Below are the band gap and mean nearest-neighbour distance for 15 films that contain zinc. All values come from PBEsol calculations that I ran in VASP.

| crystal | crystal structure | film | band gap (eV) | mean nearest-neighbour distance (Å) |
|---|---|---|---|---|
| Zn2SiO4(010) | Pbam | 14.1 Å | 1.94 | 1.8397 |
| ZnS(001) | P4_2/mnm | 3.8 Å | 3.30 | 2.1900 |
| Zn5SeS4(010) | Cm | 3.8 Å | 2.76 | 2.2538 |
| Mg2Zn2SeS3(11-20) | P3m1 | 3.9 Å | 2.90 | 2.3159 |
| Zn5TeSe2S2(11-20) | R3m | 7.9 Å | 1.95 | 2.3520 |
| ZnSe(10-10) | wurtzite | 3.5 Å | 2.28 | 2.3685 |
| ZnNiAs2Te2(100) | Pmn2_1 | 4.3 Å | 0.58 | 2.3840 |
| Mg3ZnS4(11-20) | P-6m2 | 10.6 Å | 2.09 | 2.3907 |
| TiZnFe2Sb2(110) | – | 8 Å, Zn at the surface | 0.00 | 2.3977 |
| Na2Zn2S3(010) | P2_1/c | 10.6 Å | 2.33 | 2.4011 |
| ZnNi2Cu(110) | Heusler | 8.0 Å | 0.00 | 2.4167 |
| NaZnP(100) | P4/nmm | 6.0 Å | 0.46 | 2.5601 |
| ZnTe(10-10) | wurtzite | 11.1 Å | 1.66 | 2.5822 |
| Ce2ZnCu3(010) | Cm | 8.8 Å | 0.00 | 2.5928 |
| ZnCd2Te3(010) | Imm2 | 13.5 Å | 1.28 | 2.6830 |

Sorting the table by mean nearest-neighbour distance puts most crystals in roughly the reverse order by band gap, so a larger mean nearest-neighbour distance usually means a smaller band gap. One exception is Na2Zn2S3(010): its mean nearest-neighbour distance is larger than that of Zn2SiO4(010) (2.4011 Å against 1.8397 Å), yet its band gap is larger (2.33 eV against 1.94 eV). ZnTe(10-10) and TiZnFe2Sb2(110) do not follow the tendency either. With 2.5822 Å against 2.3977 Å, ZnTe(10-10) has the larger mean nearest-neighbour distance, but its band gap is larger, at 1.66 eV compared with 0.00 eV for TiZnFe2Sb2(110). I split the table into the 6 crystals that contain sulfur and the remainder. The mean band gap is 2.55 eV in the first group and 0.91 eV in the second.